Here we list band gap and electron affinity for 10 films with (010) faces. The calculations used HSE06+D3(BJ) and were run in VASP 6.6.1. The structures used here come from an earlier relaxation with PBEsol.

| crystal | crystal structure | film | band gap (eV) | electron affinity (eV) |
|---|---|---|---|---|
| LaCO(010) | C2/m | 7.9 Å | 4.228 | 1.166 |
| SrCaH4(010) | Pmc2_1 | 6.9 Å | 3.633 | 1.015 |
| Mg4TeSe3(010) | Cm | 8.6 Å | 3.551 | 3.146 |
| MgSnO2(010) | P2_1/m | 5.3 Å | 2.284 | 2.758 |
| GeSnN2(010) | Ima2 | 7.7 Å | 2.092 | 2.983 |
| CdHg2Te3(010) | Imm2 | 6.9 Å | 1.737 | 3.808 |
| Ga3InSbAs3(010) | Cm | 10.4 Å | 1.257 | 3.959 |
| LiAsSe2(010) | Cc | 13.5 Å | 1.097 | 4.435 |
| AlB3As2P2(010) | Cm | 6.8 Å | 1.046 | 4.556 |
| BiSbTe2S(010) | Cm | 8.4 Å | 0.987 | 3.997 |

As a rule of thumb, a larger electron affinity comes with a smaller band gap in this table. Some crystals do not follow it. The trend does not hold for LaCO(010) and SrCaH4(010). Electron affinity: 1.166 eV for LaCO(010), 1.015 eV for SrCaH4(010). Band gap: 4.228 eV for LaCO(010), 3.633 eV for SrCaH4(010). So LaCO(010) has the larger electron affinity, but its band gap is larger. LaCO(010) has the largest band gap in the table, 4.228 eV. BiSbTe2S(010) has the smallest band gap, 0.987 eV. The 3 crystals that contain arsenic have a mean band gap of 1.133 eV. The others have a mean of 2.645 eV.